**Lattice parameter c, volume per atom and density of crystals of space group I4_1/amd**

The lattice parameter c, volume per atom and density given here for 6 crystals of space group I4_1/amd are results of vdW-DF3-opt2 calculations carried out with Quantum ESPRESSO.

```
crystal    c (Å)  volume per atom (Å³)  density (g/cm³)
TiB2     10.5203                  8.44              4.6
CaCu2O2   9.5355                 12.99              5.1
SrCu2O2   9.8348                 14.49              5.7
BaCu2O2  10.0925                 16.48              6.0
NbB2     10.7896                  9.22              6.9
MoB2     10.8124                  8.72              7.5
```

The density ranges from 4.6 g/cm³ for TiB2 to 7.5 g/cm³ for MoB2. A tendency is seen for the density to be higher in crystals whose lattice parameter c is larger. An exception is TiB2: its lattice parameter c is larger than that of SrCu2O2 (10.5203 Å against 9.8348 Å), yet its density is lower (4.6 g/cm³ against 5.7 g/cm³). The density rises steadily in the series CaCu2O2 5.1 g/cm³, SrCu2O2 5.7 g/cm³, BaCu2O2 6.0 g/cm³, in which a single element is replaced by the next one down its group.